# Crystals of space group P3m1: Young's modulus, bulk modulus and band gap

Calculated quantities: Young's modulus, bulk modulus and band gap. Set: 11 crystals of space group P3m1. Method: PBE+D3(BJ). Program: CP2K 2026.2.

| crystal | Young's modulus (GPa) | bulk modulus (GPa) | band gap (eV) |
|---|---|---|---|
| AlInBi2 | 45.62 | 38.8 | 0.00 |
| ZnHgSe2 | 46.00 | 53.2 | 0.00 |
| Cd2HgSeS2 | 39.48 | 53.4 | 0.18 |
| InBSbN | 116.57 | 91.5 | 0.00 |
| Al2SbAs | 85.19 | 60.5 | 0.33 |
| Ge3C | 135.84 | 82.7 | 0.00 |
| Cd2AsCl | 18.05 | 30.8 | 0.00 |
| LaInTe3 | 29.59 | 32.1 | 0.55 |
| Al2GaP3 | 125.89 | 85.9 | 1.61 |
| Li2CuHgSb2 | 45.30 | 55.5 | 0.00 |
| Cd2TeSe | 34.71 | 45.0 | 0.20 |

Young's modulus ranges from 18.05 GPa for Cd2AsCl to 135.84 GPa for Ge3C. Crystals with a higher bulk modulus mostly have a higher Young's modulus as well. Cd2HgSeS2 and AlInBi2 deviate from this tendency. Cd2HgSeS2 has the higher bulk modulus of the two (53.4 GPa against 38.8 GPa), yet its Young's modulus is lower than that of AlInBi2 (39.48 GPa against 45.62 GPa). The comparison of InBSbN with Ge3C gives a further deviation. Although the bulk modulus of InBSbN is higher (91.5 GPa against 82.7 GPa), the Young's modulus of InBSbN is lower (116.57 GPa against 135.84 GPa).

These results do not establish that all listed crystals can be made, and some of them exist only on paper.